## Data set: defect formation energy and density of states near the Fermi level of aluminium vacancies

This data set contains 7 aluminium vacancies. For each, VASP 6.6.1 with r2SCAN provides the calculated defect formation energy and density of states near the Fermi level.

| crystal | crystal structure | defect | defect formation energy (eV) | DOS within 0.4 eV of the Fermi level (states/eV per atom) |
|---|---|---|---|---|
| AlGa2Sb2P | P3m1 | Al vacancy, cell of 23 atoms | 2.40 | 0.289 |
| Zr3Ta3Al2C4 | P-3m1 | Al vacancy, cell of 35 atoms | 3.53 | 0.409 |
| Al4NiRhRu2 | Pmm2 | Al vacancy (next to 6 Al, 2 Rh and 6 Ru), cell of 31 atoms | 4.55 | 0.463 |
| BaAl9Fe2 | P6/mmm | Al vacancy (10-fold site), cell of 23 atoms | 2.12 | 0.511 |
| ThAl3 | P6_3/mmc | Al vacancy, cell of 23 atoms | 0.85 | 0.416 |
| TaAlCu2 | P4/mmm | Al vacancy, cell of 31 atoms | 2.03 | 0.521 |
| Ti5AlSb2 | I4/mcm | Al vacancy, cell of 31 atoms | 3.40 | 0.953 |

Knowing the defect formation energy of a crystal here tells little about its density of states near the Fermi level. The Al vacancy in Ti5AlSb2 has the highest density of states near the Fermi level in the table, at 0.953 states/eV per atom, and the Al vacancy in AlGa2Sb2P has the lowest, at 0.289 states/eV per atom. All defects are neutral. Their energies assume that atoms are exchanged with the pure elements.